We take 9 point defects in crystals that contain oxygen and compare their maximum gap near the Fermi level and maximum atomic spin moment, calculated with PBE using Quantum ESPRESSO 7.5. Before these calculations, the structures had been relaxed with LDA.

| crystal | crystal structure | defect | max. gap near the Fermi level (eV) | max. spin moment of an atom (μB) |
|---|---|---|---|---|
| LiAlO2 | R-3m | F interstitial, cell of 29 atoms | 4.926 | 0.424 |
| SiO2 | P4_2/mnm | Nb-doped, cell of 24 atoms | 2.196 | 0.425 |
| LaYO3 | P2_1/m | La vacancy, cell of 29 atoms | 3.963 | 0.404 |
| Al2O3 | C2/m | Al vacancy (6-fold site), cell of 29 atoms | 4.967 | 0.418 |
| SiGeSn2O8 | Cmm2 | Sn vacancy (site 1 of 2), cell of 23 atoms | 1.888 | 0.446 |
| LiAlC2O6 | R-3 | P-doped, cell of 40 atoms | 1.448 | 0.174 |
| LaYTa2O8 | P2 | W-doped, cell of 24 atoms | 3.027 | 0.321 |
| NbBO4 | I4_1/amd | W-doped, cell of 36 atoms | 2.479 | 0.373 |
| AlInO3 | R3c | Al vacancy, cell of 39 atoms | 2.674 | 0.294 |

The largest maximum atomic spin moment belongs to the Sn vacancy in SiGeSn2O8, at 0.446 μB, and the smallest maximum atomic spin moment to P-doped LiAlC2O6, at 0.174 μB. Knowing the maximum atomic spin moment here tells you little about the maximum gap near the Fermi level. With maximum atomic spin moment values of 0.424 μB and 0.425 μB, the F interstitial in LiAlO2 and Nb-doped SiO2 are close. Their maximum gaps near the Fermi level, 4.926 eV and 2.196 eV, are far apart.